### Debye temperature and entropy at 298 K of crystals of space group Pn-3m

For 6 crystals of space group Pn-3m, we calculated the Debye temperature and entropy at 298 K with PBEsol, using VASP. The results are collected in the following table.

| crystal | elastic Debye temperature (K) | entropy at 298 K (J/(K·mol of atoms)) |
|---|---|---|
| Al3GaAu2 | 273 | 32.7 |
| NaLi3Te2 | 230 | 33.8 |
| Na3LiTe2 | 198 | 39.9 |
| KNa3O2 | 321 | 29.7 |
| Ca3MgGe2 | 284 | 35.6 |
| NaLi3S2 | 444 | 24.4 |

Looking at the Debye temperature column, the values range from 198 K for Na3LiTe2 up to 444 K for NaLi3S2. Crystals with a higher entropy at 298 K mostly have a lower Debye temperature. An exception: Ca3MgGe2 has an entropy at 298 K of 35.6 J/(K·mol of atoms) and Al3GaAu2 one of 32.7 J/(K·mol of atoms), so the entropy at 298 K of Ca3MgGe2 is higher. Even so, the Debye temperature of Ca3MgGe2 (284 K) is higher than that of Al3GaAu2 (273 K).